Crystals that contain nitrogen: calculated effective electron mass and minimum direct gap

We report the effective electron mass and minimum direct gap of 9 crystals that contain nitrogen, calculated at the LDA level with ABINIT 10.8.3. The crystal structures had previously been relaxed with PBE. The mean atomic mass is not a calculated quantity but follows directly from the chemical formula.

| crystal | electron mass (mₑ) | minimum direct gap (eV) | mean atomic mass (u) |
|---|---|---|---|
| BN (wurtzite) | 0.415 | 8.2 | 12 |
| ScInN2 (P4/mmm) | 0.086 | 0.6 | 47 |
| YGaN2 (P3m1) | 0.134 | 1.0 | 47 |
| YScInN3 (P3m1) | 0.469 | 2.0 | 48 |
| Sc3InN4 (Cmmm) | 0.286 | 0.7 | 38 |
| GaN (wurtzite) | 0.161 | 1.7 | 42 |
| CaZn2N2 (P-3m1) | 0.105 | 0.6 | 40 |
| YScGaN3 (P3m1) | 0.365 | 1.7 | 41 |
| SrZn2N2 (P-3m1) | 0.071 | 0.4 | 49 |

BN shows the largest minimum direct gap of the set (8.2 eV). At the other end lies SrZn2N2, with 0.4 eV. In broad terms, the minimum direct gap tends to be larger where the effective electron mass is larger. YScInN3 and BN run counter to this tendency. The effective electron mass of YScInN3 (0.469 mₑ) exceeds that of BN (0.415 mₑ), whereas the minimum direct gap of YScInN3 (2.0 eV) is smaller than that of BN (8.2 eV).